Entries: 10 crystals of three elements. Columns: formation energy and volume per atom, as calculated with PBE in the unnamed code. Mean atomic mass comes from the formula alone, not from the calculations.

| crystal | structure | formation energy (eV/atom) | volume per atom (Å³) | mean atomic mass (u) |
|---|---|---|---|---|
| Nb3Cr2N5 | C2/m | −0.741 | 10.102 | 45 |
| MoSiC2 | Ima2 | 0.313 | 11.771 | 37 |
| Si4PbC5 | P3m1 | 0.249 | 11.945 | 38 |
| Nb3Co5Ni3 | Cm | −0.139 | 12.487 | 68 |
| Nb3CoNi7 | Cm | −0.270 | 12.584 | 68 |
| Co2NiSi6 | I4/mmm | −0.458 | 12.937 | 38 |
| Mg2SnSe3 | P-3m1 | −0.934 | 23.373 | 67 |
| MnHgSe2 | R3m | −0.290 | 27.997 | 103 |
| In3Sb2As | Imm2 | −0.148 | 34.106 | 110 |
| GaIn4Sb5 | I-4m2 | −0.115 | 35.216 | 114 |

The volume per atom is largest for GaIn4Sb5 and smallest for Nb3Cr2N5, at 35.216 Å³ and 10.102 Å³. The mean atomic mass and the volume per atom tend to rise together, with some exceptions. Nb3Co5Ni3 and Co2NiSi6 run against this: Nb3Co5Ni3 has the higher mean atomic mass (68 u against 38 u), yet its volume per atom is smaller, 12.487 Å³ against 12.937 Å³.